The table below lists the mean nearest-neighbour distance and surface energy of 10 films that contain ruthenium, calculated with LDA in GPAW.

| crystal | crystal structure | film | mean nearest-neighbour distance (Å) | surface energy (J/m²) |
|---|---|---|---|---|
| TiRu(110) | CsCl type | 12.8 Å | 2.569 | 2.96 |
| RhRu2(001) | C2/c | 4.2 Å | 2.490 | 2.90 |
| NbAlRu2(110) | P4/mmm | 8.7 Å | 2.561 | 2.58 |
| AlRu(001) | P2_13 | 9.5 Å | 2.462 | 2.51 |
| ScRuGe(10-10) | P-62m | 11.9 Å | 2.540 | 2.33 |
| Al2CoRu(001) | P2_1 | 4.7 Å | 2.372 | 2.21 |
| Ga3Ru(100) | P4_2/mnm | 16.0 Å | 2.426 | 2.20 |
| Ga2CoRu(110) | P4/mmm | 4.1 Å | 2.436 | 2.13 |
| RuGe(001) | P2_13 | 12.0 Å | 2.431 | 2.01 |
| Al2Ru(110) | antifluorite | 6.1 Å | 2.451 | 1.70 |

The data suggest that mean nearest-neighbour distance and surface energy are linked, in the sense that a higher surface energy is mostly found together with a larger mean nearest-neighbour distance. Against this tendency, Al2Ru(110) has a larger mean nearest-neighbour distance than Al2CoRu(001) (2.451 Å and 2.372 Å) but a lower surface energy (1.70 J/m² and 2.21 J/m²). The mean nearest-neighbour distance ranges from 2.372 Å for Al2CoRu(001) to 2.569 Å for TiRu(110).